# Crystals that contain aluminium and their calculated mean nearest-neighbour distance and density

For 10 crystals that contain aluminium, we calculated the mean nearest-neighbour distance and density with PBE, using CP2K 2026.2. The results are collected in the table below. Unlike the other columns, the mean atomic mass is fixed by the formula and was not calculated.

| crystal | mean atomic mass (u) | mean nearest-neighbour distance (Å) | density (g/cm³) |
|---|---|---|---|
| AlMoSi (P3_212) | 50 | 2.589 | 5.81 |
| ZrAl (WC type) | 59 | 3.039 | 4.86 |
| AlRh (WC type) | 65 | 2.565 | 7.52 |
| Al3AsP2 (Imm2) | 36 | 2.400 | 2.77 |
| SrTiAl2O6 (R32) | 29 | 1.920 | 4.54 |
| AlInCu2O4 (C2/m) | 42 | 1.923 | 5.58 |
| TiAlCu (P3m1) | 46 | 2.691 | 5.10 |
| Al4Sb2AsP (P-42m) | 57 | 2.514 | 3.64 |
| AlGaInSb3 (Cm) | 96 | 2.731 | 4.91 |
| AlSbP2F2 (P2/m) | 41 | 2.067 | 3.49 |

Of all entries, ZrAl shows the largest mean nearest-neighbour distance and SrTiAl2O6 the smallest, at 3.039 Å and 1.920 Å respectively. In general, the mean atomic mass is higher where the mean nearest-neighbour distance is larger, with some exceptions.

An example that departs from the trend is Al3AsP2. Its mean nearest-neighbour distance of 2.400 Å lies above the 1.923 Å of AlInCu2O4, yet its mean atomic mass is lower: 36 u against 42 u. The mean nearest-neighbour distance hardly distinguishes TiAlCu from AlGaInSb3, with 2.691 Å and 2.731 Å. Their mean atomic masses, however, are 46 u and 96 u.

PBE usually gives volumes slightly larger than measured ones, and so densities that are slightly too low.